This table gives calculated volume per atom, density of states near the Fermi level and density for 11 crystals that contain tellurium. The method is PBEsol, and the calculations were done in VASP. The mean atomic mass is not a calculated result. It follows from the chemical formula.

<table>
<tr><th>crystal</th><th>volume per atom (Å³)</th><th>DOS within 0.2 eV of the Fermi level (states/eV per atom)</th><th>mean atomic mass (u)</th><th>density (g/cm³)</th></tr>
<tr><td>Zn3SnTeSe2S (Pmm2)</td><td>20.76</td><td>0.21</td><td>79.1</td><td>6.3</td></tr>
<tr><td>NaAuB2Te4 (I422)</td><td>22.16</td><td>0.25</td><td>94.0</td><td>7.0</td></tr>
<tr><td>AlAuTeSe (P4/nmm)</td><td>22.45</td><td>0.26</td><td>107.6</td><td>8.0</td></tr>
<tr><td>CuAsTe2 (P-4m2)</td><td>27.83</td><td>0.27</td><td>98.4</td><td>5.9</td></tr>
<tr><td>GaAuTe2 (R3m)</td><td>30.12</td><td>0.27</td><td>130.5</td><td>7.2</td></tr>
<tr><td>Cd2TeSe (P4/nmm)</td><td>24.83</td><td>0.32</td><td>107.8</td><td>7.2</td></tr>
<tr><td>InTe (rock salt)</td><td>29.23</td><td>0.45</td><td>121.2</td><td>6.9</td></tr>
<tr><td>TiCoTe4 (P2/m)</td><td>23.93</td><td>0.54</td><td>102.9</td><td>7.1</td></tr>
<tr><td>NiAg2GeTe4 (I-42m)</td><td>22.90</td><td>0.78</td><td>107.2</td><td>7.8</td></tr>
<tr><td>Gd2TeSe (R-3m)</td><td>26.37</td><td>0.95</td><td>130.3</td><td>8.2</td></tr>
<tr><td>SmBiTe (P4/nmm)</td><td>30.21</td><td>3.28</td><td>162.3</td><td>8.9</td></tr>
</table>

As a rule here, the mean atomic mass is higher in crystals whose density of states near the Fermi level is higher. Compare NiAg2GeTe4 with GaAuTe2. With 0.78 states/eV per atom against 0.27 states/eV per atom, NiAg2GeTe4 has the higher density of states near the Fermi level. Its mean atomic mass, however, is lower, at 107.2 u against 130.5 u.